Calculated density, volume per atom and formation energy across crystals that contain selenium

The table below collects the calculated density, volume per atom and formation energy of 13 crystals that contain selenium, obtained with PET-OMAD-S in UPET. As for the mean atomic mass, it follows from the formula and involves no calculation.

```
crystal               density (g/cm³)  volume per atom (Å³)  formation energy (eV/atom)  mean atomic mass (u)
K5NaSe3 (P-62m)                  2.37                35.477                      -0.919                 50.60
Pb4Te3Se (C2/m)                  8.33                32.147                      -0.408                161.32
Cd5Te3Se2 (Cm)                   5.78                31.663                      -0.445                110.28
Bi4Te3Se3 (Pm)                   7.84                30.826                      -0.262                145.56
Pb3TeSe2 (C2/c)                  8.35                30.079                      -0.467                151.19
SnPb4TeSe4 (R3m)                 7.98                28.954                      -0.479                139.10
Mg4TeSe2S (Cm)                   3.22                26.765                      -1.153                 51.85
TiSn3Te2Se2S4 (C2/m)             5.21                25.121                      -0.511                 78.78
Cd3TeSe2 (P2/m)                  7.19                23.963                      -0.378                103.80
PdSe (wurtzite)                  7.15                21.514                      -0.080                 92.70
Sc2GeSeS3 (Imm2)                 3.89                20.602                      -1.351                 48.24
Cd4SeS3 (R-3m)                   6.37                20.370                      -0.522                 78.10
Ti2SeS (Imm2)                    5.57                15.403                      -1.435                 51.69
```

Across the table, the formation energy is highest for PdSe (-0.080 eV/atom) and lowest for Ti2SeS (-1.435 eV/atom). Broadly, the formation energy and the mean atomic mass move in the same direction: the higher the one, the higher the other, with some exceptions. One exception is PdSe: its formation energy is higher than that of Pb3TeSe2 (-0.080 eV/atom against -0.467 eV/atom), yet its mean atomic mass, 92.70 u, is lower than that of Pb3TeSe2, 151.19 u.